For 7 crystals that contain indium, the table gives the mean nearest-neighbour distances as calculated with SevenNet-l3i5 in SevenNet. No calculation is needed for the mean atomic mass, which follows from the formula.

```
crystal     structure  mean atomic mass (u)  mean nearest-neighbour distance (Å)
InAlN2          P-4m2                 42.45                                 1.99
MgIn2O4        spinel                 45.42                                 2.10
Ga4In2AsP5         Cm                 61.53                                 2.42
GaInBi2O6       P-3m1                 69.85                                 2.24
Sc2GaInSe6      P-3m1                 74.83                                 2.68
GaIn3As2P2        R3m                 78.25                                 2.55
GaInCu2Te4        I-4                102.75                                 2.64
```

No crystal in the table exceeds the mean nearest-neighbour distance of Sc2GaInSe6 (2.68 Å), and none falls below that of InAlN2 (1.99 Å). As a tendency, crystals whose mean nearest-neighbour distance is larger also have a higher mean atomic mass. An exception is Ga4In2AsP5: its mean nearest-neighbour distance is larger than that of GaInBi2O6 (2.42 Å against 2.24 Å), yet its mean atomic mass is lower (61.53 u against 69.85 u).